Calculations with PBEsol in Quantum ESPRESSO yielded the degree of spin polarisation near the Fermi level and net spin moment per atom of 9 crystals that contain barium, which are listed below.

| crystal | degree of spin polarisation (%) | net moment per atom (μB) |
|---|---|---|
| BaCr2Sb2S (P4/mmm) | 45.1 | 1.157 |
| BaFe2SnO6 (P4/mmm) | 8.7 | 0.654 |
| Ba2FeWO6 (Fm-3m) | 100.0 | 0.400 |
| BaRu2PbO6 (I-42m) | 8.2 | 0.329 |
| BaRu2Sb2S (P4/mmm) | 4.4 | 0.227 |
| BaCoO3 (P6_3/mmc) | 95.8 | 0.200 |
| BaSc2FeO6 (R-3) | 100.0 | 0.200 |
| BaCoNiAs2 (I-4m2) | 16.3 | 0.185 |
| Ba2NbRuO6 (Fm-3m) | 68.4 | 0.099 |

Within this set, the degree of spin polarisation near the Fermi level does not vary in any consistent way with the net spin moment per atom.